# Calculated density of states near the Fermi level, mean nearest-neighbour distance, formation energy and density of crystals that contain hafnium

This table gives the density of states near the Fermi level, mean nearest-neighbour distance, formation energy and density for 10 crystals that contain hafnium. The values come from calculations with rev-vdW-DF2, done in VASP 6.6.1.

```
crystal      structure  DOS within 0.2 eV of the Fermi level (states/eV per atom)  mean nearest-neighbour distance (Å)  formation energy (eV/atom)  density (g/cm³)
HfSi2         fluorite                                                       0.77                                2.701                        0.24            6.421
HfSi2           P6/mmm                                                       0.53                                2.528                       -0.15            7.981
Hf2Si3Sn2C3        R3m                                                       0.49                                2.131                        0.38            7.180
HfSi4Ge4C          R3m                                                       0.44                                2.267                        0.28            5.045
Hf2TiTe6          C2/m                                                       0.36                                2.829                       -0.78            7.507
Hf3VC4           Pm-3m                                                       0.34                                2.266                       -0.81           11.319
HfWSe4            P3m1                                                       0.32                                2.613                       -0.75            8.274
Zr3HfSi4            Pm                                                       0.25                                2.600                       -0.91            6.718
HfSi2             Cmcm                                                       0.25                                2.567                       -0.57            7.983
HfTeSe          P2_1/m                                                       0.16                                2.736                       -1.07            7.639
```

The formation energy is highest for Hf2Si3Sn2C3, with 0.38 eV/atom. It is lowest for HfTeSe, with -1.07 eV/atom. Most crystals with a higher formation energy also have a higher density of states near the Fermi level. The rule is not strict. HfSi2 (Cmcm) and Hf3VC4 go against this tendency. The formation energy of HfSi2 (Cmcm) is higher, -0.57 eV/atom against -0.81 eV/atom. Yet its density of states near the Fermi level is lower, 0.25 states/eV per atom against 0.34 states/eV per atom. If only the 6 crystals that contain silicon are counted, the mean formation energy is -0.12 eV/atom. The other crystals give a mean of -0.85 eV/atom.